For 12 films that contain copper, the mean nearest-neighbour distance and surface energy were calculated with PET-OMAD-S in UPET and are given in the table.

| crystal | crystal structure | film | mean nearest-neighbour distance (Å) | surface energy (J/m²) |
|---|---|---|---|---|
| SrCuSb(11-20) | P6_3/mmc | 6.7 Å | 2.742 | 0.88 |
| CuAg2Sn(010) | P2_1/m | 6.8 Å | 2.712 | 0.85 |
| CuAu2Sn(110) | P4mm | 10.1 Å | 2.682 | 0.56 |
| Cu2AgPt(110) | Pmm2 | 4.4 Å | 2.575 | 1.42 |
| CuI(110) | zinc blende | 18.9 Å | 2.553 | 0.16 |
| ScCuSi(10-10) | P-62m | 16.4 Å | 2.533 | 1.94 |
| AlCu2Mo(110) | P4/mmm | 5.9 Å | 2.495 | 1.91 |
| Al2Cu(100) | I4/mcm | 12.0 Å | 2.489 | 1.47 |
| Al4CuPt(11-20) | R-3m | 8.2 Å | 2.463 | 1.43 |
| CuInS2(110) | I-42d | 7.8 Å | 2.281 | 0.46 |
| CuCl(110) | zinc blende | 3.8 Å | 2.196 | 0.10 |
| Cu2O(111) | Pn-3m | 7.4 Å | 1.827 | 0.87 |

Sorting by the mean nearest-neighbour distance gives no clear order in the surface energy. The 3 crystals that contain aluminium have a mean surface energy of 1.60 J/m². The others have a mean surface energy of 0.80 J/m².